For 8 crystals that contain aluminium, the table gives the longitudinal speed of sound, density, elastic constant C33 and mean nearest-neighbour distance as calculated with PBEsol in the unnamed code.

| crystal | longitudinal speed of sound (km/s) | density (g/cm³) | C33 (GPa) | mean nearest-neighbour distance (Å) |
|---|---|---|---|---|
| Al2InSbAs2 (P3m1) | 4.546 | 4.6 | 114.9 | 2.5441 |
| AlCu2Mo (P4/mmm) | 6.043 | 8.0 | 205.1 | 2.5445 |
| AlGaIr2 (P4/mmm) | 4.777 | 14.7 | 292.3 | 2.5983 |
| Al2GaB3P6 (P3m1) | 8.264 | 3.0 | 307.2 | 2.0926 |
| Al2GeC (P6_3/mmc) | 7.151 | 4.4 | 308.9 | 2.2422 |
| Ta2Al3C4 (P6_3/mmc) | 7.259 | 8.2 | 351.7 | 2.0480 |
| VAl2Mo5 (P-4m2) | 6.951 | 8.3 | 434.1 | 2.5077 |
| TaAlC2 (P4/mmm) | 7.412 | 9.3 | 485.6 | 2.1763 |

The longitudinal speed of sound and the elastic constant C33 tend to increase together across the table. The tendency does not hold for Al2GaB3P6 and VAl2Mo5: the longitudinal speed of sound of Al2GaB3P6 is higher (8.264 km/s against 6.951 km/s), but its elastic constant C33, 307.2 GPa, is lower than that of VAl2Mo5, 434.1 GPa. Among the crystals, 3 contain carbon. Their mean elastic constant C33 is 382.1 GPa, that of the others 270.7 GPa.